Listed below are the effective electron mass, band gap and effective hole mass of 6 crystals that contain arsenic. The numbers come from calculations with r2SCAN as the method and GPAW as the code. The structures used here had been relaxed beforehand with a different method, PBEsol. The mean atomic mass is given for reference and is obtained from the formula alone.

| crystal | structure | mean atomic mass (u) | electron mass (mₑ) | band gap (eV) | hole mass (mₑ) |
|---|---|---|---|---|---|
| Al2AsP | F-43m | 39.96 | 0.3 | 1.765 | 0.3 |
| Ga5InAs2P4 | P1 | 61.43 | 0.1 | 1.411 | 0.3 |
| PtAs2 | Pa-3 | 114.97 | 0.1 | 0.418 | 0.2 |
| Al2GaIn2As3P2 | Pm | 64.00 | 0.1 | 1.290 | 0.2 |
| Al4GaIn5As6P4 | Pm | 66.26 | 0.1 | 1.095 | 0.2 |
| AlGa7Sb3As5 | Pm | 78.43 | 0.1 | 0.589 | 0.1 |

Of all crystals in the table, Al2AsP has the largest band gap, at 1.765 eV, and PtAs2 the smallest, at 0.418 eV. Each crystal's place in the order of band gap mirrors its place in the order of mean atomic mass: the first in one is the last in the other, and so on down the table.